**Crystals of space group Fmm2: formation energy and mean nearest-neighbour distance**

I computed formation energy and mean nearest-neighbour distance for 10 crystals of space group Fmm2 with PBE, using CP2K. The results are in the table.

```
crystal       formation energy (eV/atom)  mean nearest-neighbour distance (Å)
K2Na2Pb2PN3                        0.392                                 2.52
TaNbW6Si6Ge2                       0.123                                 2.62
CaGaSi3                           -0.107                                 2.64
InRh2Ge3                          -0.255                                 2.67
Al3Cu2Rh                          -0.281                                 2.45
Al3Cu2Pt                          -0.321                                 2.47
Ga2In2Te3Se                       -0.344                                 2.78
Mg6BiSbAs2                        -0.363                                 2.78
Ba6Sr6Pb4S3O                      -1.138                                 3.06
Ba6Sr6Pb4SO3                      -1.311                                 2.91
```

Of all entries, Ba6Sr6Pb4S3O has the largest mean nearest-neighbour distance (3.06 Å) and Al3Cu2Rh the smallest (2.45 Å). Crystals with a larger mean nearest-neighbour distance mostly have a lower formation energy. Compare TaNbW6Si6Ge2 and Al3Cu2Rh. The mean nearest-neighbour distance of TaNbW6Si6Ge2 is larger (2.62 Å against 2.45 Å), but its formation energy, 0.123 eV/atom, is higher than that of Al3Cu2Rh, -0.281 eV/atom.